We calculated the maximum gap near the Fermi level and maximum atomic spin moment of 18 point defects in crystals that contain sulfur with HSE06, using VASP 6.6.1, and collected the results in the table. Before these calculations, the structures had been relaxed with a different method, PBE+D3(BJ).

```
crystal    crystal structure                                                                 defect  max. gap near the Fermi level (eV)  max. spin moment of an atom (μB)
HfS2               CdI2 type     Sc-doped, +3% biaxial strain in the (0001) plane, cell of 27 atoms                                1.38                              0.05
ZrHf2SeS5               P3m1                                           Se vacancy, cell of 35 atoms                                1.24                              0.05
Al4TeSeS2               P3m1                             Al vacancy (site 1 of 4), cell of 31 atoms                                0.77                              0.09
Al4SeS3                 P3m1                                             Cd-doped, cell of 32 atoms                                1.37                              0.10
GaS                 P6_3/mmc  Cd-doped, −2.25% biaxial strain in the (0001) plane, cell of 32 atoms                                1.89                              0.12
ZrSn2Se5S               P3m1                                             In-doped, cell of 36 atoms                                0.71                              0.13
WTeS                   P-6m2                                              I-doped, cell of 24 atoms                                0.66                              0.15
NbS2Cl2                 C2/m                                           Nb vacancy, cell of 29 atoms                                1.01                              0.20
MoS2                P6_3/mmc                                             Bi-doped, cell of 24 atoms                                0.73                              0.21
MoSeS                 P6_3mc                                             Bi-doped, cell of 24 atoms                                0.68                              0.21
Al2SeS                 P-6m2                                              P-doped, cell of 32 atoms                                1.14                              0.22
Sn3Se2S4               P-3m1                                              P-doped, cell of 36 atoms                                0.67                              0.23
Mo2Se3S                 P3m1              S-on-Mo antisite (next to 3 S and 3 Se), cell of 24 atoms                                0.42                              0.26
SnSeS                  P-3m1                                             As-doped, cell of 24 atoms                                0.47                              0.26
Mo2TeSe2S               P3m1                                             Br-doped, cell of 24 atoms                                0.49                              0.33
TiSnS4                 P-3m1    N-doped, −0.8% biaxial strain in the (0001) plane, cell of 24 atoms                                0.65                              0.33
PtSnSe2S2               P3m1                                              N-doped, cell of 24 atoms                                0.53                              0.62
WMoS4                  P-6m2                                             Fe-doped, cell of 24 atoms                                0.24                              2.98
```

As a rule, the larger the maximum gap near the Fermi level, the smaller the maximum atomic spin moment, though not without exceptions. In-doped ZrSn2Se5S and P-doped Al2SeS break the rule: P-doped Al2SeS has a larger maximum gap near the Fermi level (1.14 eV against 0.71 eV) and still a larger maximum atomic spin moment (0.22 μB against 0.13 μB). Cd-doped GaS is another exception: its maximum gap near the Fermi level is larger than that of the Se vacancy in ZrHf2SeS5 (1.89 eV against 1.24 eV), yet its maximum atomic spin moment is larger (0.12 μB against 0.05 μB). Start with the extremes: the maximum gap near the Fermi level is largest for Cd-doped GaS, at 1.89 eV, and smallest for Fe-doped WMoS4, at 0.24 eV.